We calculate density of states near the Fermi level and net spin moment per atom for 14 crystals that contain manganese with SCAN, running VASP, and list the results below. The structures come from an earlier relaxation with r2SCAN, a different method from the one used here.

```
crystal       structure  DOS within 0.2 eV of the Fermi level (states/eV per atom)  net moment per atom (μB)
MnFeBi            P-62m                                                        0.7                       2.2
MnFeSb            P-62m                                                        0.7                       1.8
MnCoPdPt           Pmmm                                                        0.5                       1.7
MnFeAs            P-62m                                                        0.3                       1.6
MnFeP             P-62m                                                        0.3                       1.5
MnCo2Ge         Heusler                                                        0.3                       1.3
Mn2AlGaPb2         P4mm                                                        0.4                       1.2
Mn2AlGaIn2         P4mm                                                        0.4                       1.1
Mn2AlGaSn2         P4mm                                                        0.5                       1.1
Mn4Al5Co         P4/mmm                                                        0.4                       1.1
ZrMn2       cubic Laves                                                        1.2                       1.0
MnCu2Sn            Cmcm                                                        0.4                       1.0
CaMnO2           P4/mmm                                                        0.2                       0.9
LuMn2Si2         I4/mmm                                                        0.5                       0.9
```

Down one group of the periodic table the net spin moment per atom increases step by step: MnFeP 1.5 μB, MnFeAs 1.6 μB, MnFeSb 1.8 μB, MnFeBi 2.2 μB. In this table the density of states near the Fermi level and the net spin moment per atom show no clear relation. The 4 crystals that contain iron have a mean net spin moment per atom of 1.8 μB. The others average 1.1 μB.